This exercise uses calculated data for 9 crystals of four elements. The table gives effective electron mass and minimum direct gap, obtained with revPBE in GPAW 26.7.0. Before these calculations, all structures had been relaxed with r2SCAN. The calculations do not produce the mean atomic mass. That value is fixed by the composition of each crystal.

\begin{tabular}{lrrr}
\hline
crystal & electron mass (mₑ) & minimum direct gap (eV) & mean atomic mass (u) \\
\hline
K5PS4Cl2 (Amm2) & 0.59 & 3.1 & 35.5 \\
Cs2NaYCl6 (Fm-3m) & 1.57 & 5.2 & 59.0 \\
MgCdSeS (Pmm2) & 0.18 & 1.7 & 61.9 \\
Ag5PS4Cl2 (Amm2) & 0.24 & 1.8 & 64.1 \\
Y3BiSe2O4 (Amm2) & 0.93 & 2.2 & 69.8 \\
Tl6SiGeF14 (Cmmm) & 0.49 & 3.6 & 72.4 \\
Ga5SbAs3P (Cm) & 0.04 & 0.5 & 72.6 \\
MgPbSeS (Pmm2) & 0.62 & 1.9 & 85.6 \\
GeSnTeSe (R3m) & 0.30 & 0.5 & 99.5 \\
\hline
\end{tabular}

There is a general trend between the effective electron mass and the minimum direct gap. It is not strict, but a larger effective electron mass mostly means a larger minimum direct gap. Y3BiSe2O4 and Tl6SiGeF14 run against this tendency. Although Y3BiSe2O4 has the larger effective electron mass (0.93 mₑ, compared with 0.49 mₑ for Tl6SiGeF14), its minimum direct gap of 2.2 eV is smaller than the 3.6 eV of Tl6SiGeF14. The mean minimum direct gap depends on the group. It is 3.4 eV for the 3 crystals that contain chlorine. It is 1.7 eV for those that do not.